Calculations with PBE in Quantum ESPRESSO 7.5 supply the electron affinity, band gap and surface energy of the 11 films that contain yttrium shown below.

| crystal | crystal structure | film | electron affinity (eV) | band gap (eV) | surface energy (J/m²) |
|---|---|---|---|---|---|
| KYF4(11-20) | R-3m | 4.0 Å | 1.3 | 6.532 | 0.2 |
| YAl2InN4(11-20) | P3m1 | 6.8 Å | 3.0 | 1.403 | 1.0 |
| Y2Sc3N5(010) | Immm | 4.7 Å | 2.5 | 0.581 | 1.0 |
| YN(001) | rock salt | 12.3 Å | 3.0 | 0.228 | 1.0 |
| Y2SeO2(11-20) | P-3m1 | 5.8 Å | 2.4 | 1.758 | 1.0 |
| LaYO3(010) | P2_1/m | 5.7 Å | 1.4 | 2.499 | 1.1 |
| Y2ZrCdO6(001) | P2_1/c | 11.5 Å | 3.1 | 2.076 | 1.1 |
| YScO3(11-20) | P3m1 | 5.3 Å | 1.6 | 2.727 | 1.3 |
| Y2O3(11-20) | P-3m1 | 5.5 Å | 1.7 | 2.118 | 1.5 |
| YScAlN3(11-20) | P3m1 | 9.6 Å | 2.1 | 1.076 | 1.8 |
| YScN2(010) | C2/m | 5.0 Å | 2.8 | 0.300 | 2.5 |

The electron affinity ranges from 1.3 eV for KYF4(11-20) to 3.1 eV for Y2ZrCdO6(001). Taken as a whole, the table shows a smaller band gap for crystals whose electron affinity is larger. An exception is found in Y2ZrCdO6(001) and Y2Sc3N5(010). The electron affinity of Y2ZrCdO6(001) is larger (3.1 eV against 2.5 eV), but its band gap, at 2.076 eV, is larger than that of Y2Sc3N5(010), at 0.581 eV. The mean electron affinity is 2.7 eV for the 5 crystals that contain nitrogen, as against 1.9 eV for the rest of the table.